A table of maximum atomic spin moment and gap between filled and empty levels for point defects in crystals that contain oxygen

In this section we turn to 7 point defects in crystals that contain oxygen, whose maximum atomic spin moment and gap between filled and empty levels were calculated with revPBE using SIESTA and are set out in the table below.

| crystal | crystal structure | defect | max. spin moment of an atom (μB) | gap between filled and empty levels (eV) |
|---|---|---|---|---|
| ScSbO4 | I-4 | 6.25% F | 0.31 | 0.730 |
| MgZnO2 | P4/mmm | Cu-doped, −1.5% biaxial strain in the (001) plane, cell of 32 atoms | 0.55 | 0.139 |
| Mn3O4 | I4_1/amd | Cd-doped, cell of 28 atoms | 4.53 | 0.319 |
| Zr3GeO8 | I-42m | Zr vacancy (4-fold site), cell of 23 atoms | 0.69 | 0.056 |
| Ta2O5 | C2/m | 20% P | 0.76 | 0.000 |
| TiO2 | P4_2/mnm | N-doped, −1.2% biaxial strain in the (001) plane, cell of 24 atoms | 0.70 | 0.502 |
| MgZnSiGeO6 | R3 | Ge vacancy, cell of 39 atoms | 0.55 | 0.000 |

As far as this set of crystals is concerned, the maximum atomic spin moment gives no clear indication of the gap between filled and empty levels.